### Crystals that contain iron: calculated net spin moments per atom

The net spin moments per atom of 16 crystals that contain iron have been calculated with PBEsol, using VASP. The results are collected in the following table. All calculations were performed on structures previously relaxed with LDA. It should be kept in mind that the mean atomic mass is given by the formula alone.

```
crystal,net moment per atom (μB),mean atomic mass (u)
MnFeNiPt (P4mm),0.00,91
Fe2CuSe4 (spinel),0.15,70
TiFe3Ge8 (C222),0.19,66
NaFeO2 (R-3m),0.25,28
Fe3ReGe8 (C222),0.31,78
CrFe3Ge8 (C222),0.34,67
MnFe3Ge8 (C222),0.35,67
GaFeAg2Te4 (I-4),0.43,106
BaLaFe2O6 (Fm-3m),0.63,48
MnFe2Si (Heusler),0.75,49
CrFePd6 (I4mm),0.82,93
Fe3CoB2 (Fmm2),0.93,41
Fe7CuC2 (P4/mmm),1.34,48
FeCoNiPt (Pmmm),1.37,92
Fe2Co3Ni3 (P-4m2),1.46,58
FeNi (R-3m),1.49,57
```

No consistent trend of the mean atomic mass with the net spin moment per atom could be identified in the table. A mean net spin moment per atom of 1.25 μB is found for the 3 crystals that contain cobalt, compared with 0.54 μB for the rest.